The table gives Fermi velocities for 9 crystals that contain silicon, calculated with PBE in PySCF 2.15.1. Geometries come from an earlier relaxation with PBEsol. Unlike the other columns, mean atomic mass follows from the formula alone.

| crystal | mean Fermi velocity (×10⁵ m/s) | mean atomic mass (u) |
|---|---|---|
| SiPbBi2 (R3m) | 5.91 | 163.3 |
| Pt2Si (I4/mmm) | 10.38 | 139.4 |
| Hf2ZnSi (P4/mmm) | 5.21 | 112.6 |
| La2SiGe (Amm2) | 3.24 | 94.6 |
| BaSi2 (P6/mmm) | 5.57 | 64.5 |
| FeCoRuSi (F-43m) | 3.59 | 61.0 |
| NiSi (zinc blende) | 8.47 | 43.4 |
| NiSi (NiAs type) | 7.24 | 43.4 |
| Li3Si (Cu3Au type) | 6.93 | 12.2 |

At the top of the range in Fermi velocity stands Pt2Si, with 10.38 ×10⁵ m/s. At the bottom stands La2SiGe, with 3.24 ×10⁵ m/s. In this set, the mean atomic mass does not follow the Fermi velocity in any clear way.